### Calculated band gaps of crystals with the spinel structure that contain oxygen

Below, the band gaps are listed for 16 crystals with the spinel structure that contain oxygen. These values were obtained from calculations with PBEsol in FLEUR. The calculations were done on structures that had previously been relaxed with PBE. The mean atomic mass is not a result of the calculations but follows directly from the formula.

```
crystal,band gap (eV),mean atomic mass (u)
Mg2SiO4,4.666,20.1
ZnAl2O4,3.751,26.2
MgGa2O4,3.035,32.5
Sc2CdO4,2.651,38.0
CdAl2O4,2.561,32.9
ZnGa2O4,2.223,38.4
Mg2SnO4,1.832,33.0
MgIn2O4,1.745,45.4
CaBi2O4,1.655,74.6
Ga2CdO4,1.483,45.1
CaRh2O4,1.108,44.3
ZnIn2O4,1.081,51.3
Mg2PbO4,0.461,45.7
ZnNi2O4,0.000,35.3
In2CuO4,0.000,51.0
Ga2CuO4,0.000,38.1
```

When one element is exchanged for heavier members of the same group, as in ZnAl2O4 3.751 eV, ZnGa2O4 2.223 eV, ZnIn2O4 1.081 eV, the band gap falls at each step. A tendency can be seen for the band gap to be smaller where the mean atomic mass is higher. This does not hold for MgIn2O4 and ZnNi2O4. The mean atomic mass of MgIn2O4 is higher (45.4 u against 35.3 u), but its band gap is larger, at 1.745 eV against 0.000 eV. Although their mean atomic masses are nearly the same, 38.0 u for Sc2CdO4 and 38.1 u for Ga2CuO4, the two differ clearly in band gap: 2.651 eV for Sc2CdO4, 0.000 eV for Ga2CuO4.

With PBEsol, band gaps are usually found to be smaller than the measured values.